### Maximum atomic spin moment, distance to the site's neighbours and change in volume per atom for a set of point defects in crystals that contain silicon

The table lists the maximum atomic spin moment, distance to the site's neighbours and change in volume per atom of 7 point defects in crystals that contain silicon, calculated with PBEsol in VASP.

\begin{tabular}{lrrrrr}
\hline
crystal & crystal structure & defect & max. spin moment of an atom (μB) & mean distance to neighbours (Å) & change in volume (\%) \\
\hline
SiO2 & P6\_322 & Sb-doped, cell of 36 atoms & 0.2 & 1.980 & 2.618 \\
CoSi & CsCl type & Cu-doped, cell of 32 atoms & 0.6 & 2.432 & 0.822 \\
Ca2MnFeSi2 & P-4m2 & Co-doped, cell of 24 atoms & 2.1 & 2.302 & -0.242 \\
Fe3Co3Si2 & R3m & 12.5\% As & 2.7 & 2.425 & 0.819 \\
Si3GeO8 & C2 & Al-doped, cell of 24 atoms & 0.1 & 1.737 & 4.611 \\
KAlSiO4 & P31c & In-doped, cell of 42 atoms & 0.1 & 2.009 & 4.446 \\
Mg2SiO4 & Imma & Al-doped, cell of 28 atoms & 0.1 & 1.930 & -1.465 \\
\hline
\end{tabular}

With 2.432 Å, the distance to the site's neighbours of Cu-doped CoSi is the largest in the table. The distance to the site's neighbours of Al-doped Si3GeO8, 1.737 Å, is the smallest. Crystals with a larger maximum atomic spin moment tend to have a larger distance to the site's neighbours as well, though not without exception. Compare Sb-doped SiO2 with In-doped KAlSiO4: the maximum atomic spin moment is larger for Sb-doped SiO2 (0.2 μB) than for In-doped KAlSiO4 (0.1 μB), while the distance to the site's neighbours of Sb-doped SiO2 (1.980 Å) is smaller than that of In-doped KAlSiO4 (2.009 Å). This is an exception to the tendency. Among the crystals, 4 contain oxygen. Their mean distance to the site's neighbours is 1.914 Å, while the other crystals have a mean of 2.386 Å.